### Volume per atom and density of crystals that contain iron

For 17 crystals that contain iron, the volume per atom and density were calculated with SevenNet-l3i5, using SevenNet 0.13.0. The results are gathered in the table below. The column with the mean atomic mass is not calculated. Its values follow from the formula of each crystal.

| crystal | structure | volume per atom (Å³) | mean atomic mass (u) | density (g/cm³) |
|---|---|---|---|---|
| FeSb2 | Pnnm | 20.2 | 99.79 | 8.2 |
| La3FeO6 | P3m1 | 15.1 | 56.86 | 6.2 |
| FePt3 | P4/mmm | 14.8 | 160.27 | 18.0 |
| Ba2NbFeO6 | P4/mmm | 14.0 | 51.94 | 6.2 |
| Sr2FeTeO6 | Fm-3m | 13.4 | 45.47 | 5.6 |
| FeRuBi2O6 | C2/m | 13.0 | 67.09 | 8.6 |
| FeCo2Pt | Cm | 12.3 | 92.20 | 12.4 |
| Fe4Co | R-3m | 11.8 | 56.46 | 8.0 |
| Fe3Co2 | P4/mmm | 11.7 | 57.08 | 8.1 |
| FeCo | Imma | 11.5 | 57.39 | 8.3 |
| La3Al2FeO9 | P4/mmm | 11.4 | 44.70 | 6.5 |
| FeP | Pnma | 11.3 | 43.41 | 6.4 |
| FeNi | WC type | 11.2 | 57.27 | 8.5 |
| TiFeO3 | R-3 | 10.9 | 30.34 | 4.6 |
| AlFe2O4 | spinel | 10.5 | 28.95 | 4.6 |
| Fe3Co10Ni | P3m1 | 10.4 | 58.25 | 9.3 |
| FeNiB2 | Imma | 8.1 | 34.04 | 7.0 |

If we compare the density with the mean atomic mass, we see a general tendency for a higher density to come with a higher mean atomic mass. An exception is FeNiB2. Its density (7.0 g/cm³) is higher than that of La3FeO6 (6.2 g/cm³), while its mean atomic mass (34.04 u) is lower than that of La3FeO6 (56.86 u). La3FeO6 is less dense than FeNiB2 even though its atoms are heavier. The explanation lies in the volume per atom, which is 15.1 Å³ for La3FeO6 and 8.1 Å³ for FeNiB2. Density is the mean atomic mass divided by this volume, so the extra room more than offsets the extra mass.